# A comparison of distance to the site's neighbours and change in volume per atom across point defects in crystals that contain niobium

Listed below are 7 point defects in crystals that contain niobium, each with its distance to the site's neighbours and change in volume per atom, all calculated with SevenNet-l3i5 as implemented in SevenNet.

| crystal | crystal structure | defect | mean distance to neighbours (Å) | change in volume (%) |
|---|---|---|---|---|
| TaNb2CN2 | P-6m2 | W-doped, cell of 24 atoms | 2.25 | -0.8 |
| NbAlRu2 | Heusler | Ti-doped, cell of 32 atoms | 2.64 | -0.7 |
| Nb3W | Pmmm | 8.33% Ta, −0.8% biaxial strain in the (100) plane | 2.84 | -0.1 |
| Ta2NbMo4 | Fmm2 | 25% W | 2.97 | 0.0 |
| Ti4NbAl2C3 | R3m | S-doped, cell of 40 atoms | 2.36 | 1.9 |
| Ta2Nb2CN3 | P3m1 | 12.5% Bi | 2.46 | 2.5 |
| Sr2NbAlO6 | Fm-3m | S-doped, cell of 40 atoms | 2.25 | 3.0 |

Within this set of crystals, the change in volume per atom does not appear to depend on the distance to the site's neighbours in any systematic way. At the extremes of the table are S-doped Sr2NbAlO6, whose change in volume per atom of 3.0 % is the largest change in volume per atom listed, and W-doped TaNb2CN2, whose change in volume per atom of -0.8 % is the smallest change in volume per atom.